Computed band gaps of crystals with the half-Heusler structure

For 10 crystals with the half-Heusler structure, I calculated the band gaps with LDA, using PySCF 2.15.1. The values are collected below. The crystal structures had been relaxed with PBEsol before these calculations. The mean atomic mass is not a result of the calculations. It follows directly from the formula.

| crystal | band gap (eV) | mean atomic mass (u) |
|---|---|---|
| LiMgN | 2.48 | 15 |
| LiZnP | 1.19 | 34 |
| LiZnN | 0.68 | 29 |
| TiNiGe | 0.67 | 60 |
| ScNiSb | 0.31 | 75 |
| VFeSb | 0.30 | 76 |
| LuNiBi | 0.15 | 148 |
| LiCdN | 0.00 | 44 |
| ErNiBi | 0.00 | 145 |
| PbHF | 0.00 | 76 |

There is a general tendency for the band gap to be smaller in crystals whose mean atomic mass is higher, with some departures. An exception is VFeSb: its mean atomic mass (76 u) is higher than that of LiCdN (44 u), yet its band gap (0.30 eV) is larger than that of LiCdN (0.00 eV). Averaged over the 4 crystals that contain lithium, the band gap is 1.09 eV. For the rest of the table the mean is 0.24 eV.